Calculated net spin moment per atom and density of states near the Fermi level for films with (100) faces

This file covers 15 films with (100) faces. Their net spin moment per atom and density of states near the Fermi level are results of calculations with PBEsol in VASP, not measured values.

```
crystal            crystal structure                     film  net moment per atom (μB)  DOS within 0.2 eV of the Fermi level (states/eV per atom)
MnGaNi2(100)                  I4/mmm                    5.6 Å                      1.06                                                       0.68
FeCo3(100)                      P2/m                    8.4 Å                      1.92                                                       1.13
MnCoAs(100)                     Pmm2                   12.4 Å                      0.99                                                       0.82
CoCuAg2(100)                    Ama2                    8.6 Å                      0.41                                                       0.93
CoCu2(100)                      C2/m                    6.1 Å                      0.51                                                       1.13
FeNi(100)                       C2/m                   12.2 Å                      1.63                                                       1.00
CoNiCu(100)                     Imm2                    4.9 Å                      0.81                                                       1.35
TiVO4(100)                     I-4m2                    3.7 Å                      0.10                                                       0.55
Al4Co3Ni2Ru3(100)               P2/m                    6.1 Å                      0.36                                                       1.15
MnFe5(100)                      C2/m                   10.2 Å                      1.99                                                       1.17
Fe3Ni2Pt(100)                   C2/m                   11.5 Å                      1.65                                                       0.80
Ni3CuPd2(100)                      –  13 Å, Cu at the surface                      0.43                                                       1.45
VCuTeO(100)                   P4/nmm                    5.4 Å                      0.54                                                       0.47
YMnSi(100)                    P4/nmm                    7.8 Å                      0.60                                                       0.96
Mn2CoNiP2(100)                Pmn2_1                    3.4 Å                      1.17                                                       0.71
```

No systematic connection between the density of states near the Fermi level and the net spin moment per atom is apparent in these data. Of the crystals listed, Ni3CuPd2(100) has the highest density of states near the Fermi level (1.45 states/eV per atom) and VCuTeO(100) the lowest (0.47 states/eV per atom). A similar density of states near the Fermi level does not imply a similar net spin moment per atom: FeCo3(100) (1.13 states/eV per atom, 1.92 μB) and Al4Co3Ni2Ru3(100) (1.15 states/eV per atom, 0.36 μB) are an example.